Here are gap between filled and empty levels, defect formation energy and maximum shift of a host atom for 12 point defects in crystals that contain zirconium. The calculations used r2SCAN and were carried out in the unnamed plane-wave code.

```
crystal      crystal structure                                             defect  gap between filled and empty levels (eV)  defect formation energy (eV)  max. shift of a host atom (Å)
Sr2ZrCu2Se5               C2/m                  Se interstitial, cell of 31 atoms                                     0.610                         1.629                           1.24
ZrHfTi2O8                 Pmm2                  Zr interstitial, cell of 25 atoms                                     0.000                         1.779                           0.85
ZrVF6                    Fm-3m                   F interstitial, cell of 33 atoms                                     0.000                        -2.643                           0.48
Zr2Sn2SeS7                  Cm                  Sn interstitial, cell of 25 atoms                                     0.000                        -0.260                           0.31
Zr2HfSiO8                 Cmmm                       Hf vacancy, cell of 47 atoms                                     0.304                        15.715                           0.30
ZrHf3O8                  I-42m         Hf vacancy (site 1 of 2), cell of 23 atoms                                     0.723                        17.034                           0.23
ZrHf2Ni4Sb4              I-42m                  Sb interstitial, cell of 34 atoms                                     0.000                         2.282                           0.21
ZrO2                  P4_2/nmc                  Li interstitial, cell of 49 atoms                                     0.000                         1.753                           0.17
Zr2HfTiO8                I-42m                Ti-on-Zr antisite, cell of 48 atoms                                     3.561                         1.520                           0.17
ZrTi3O8                   Cmmm  Zr-on-Ti antisite (site 1 of 2), cell of 48 atoms                                     2.481                        -0.967                           0.13
Ba2ZrSnO6                Fm-3m                Sn-on-Zr antisite, cell of 40 atoms                                     3.570                         5.877                           0.02
Zr4HfO10                  I4/m                Hf-on-Zr antisite, cell of 45 atoms                                     3.945                        -0.087                           0.01
```

The defect formation energy ranges from -2.643 eV for the F interstitial in ZrVF6 to 17.034 eV for the Hf vacancy in ZrHf3O8. The gaps between filled and empty levels and the defect formation energies in this table are not clearly related. For the 6 crystals that contain hafnium, the defect formation energy averages 6.374 eV. For all others it averages 0.898 eV. Only neutral defects are included. The reservoir for exchanged atoms is the pure elements.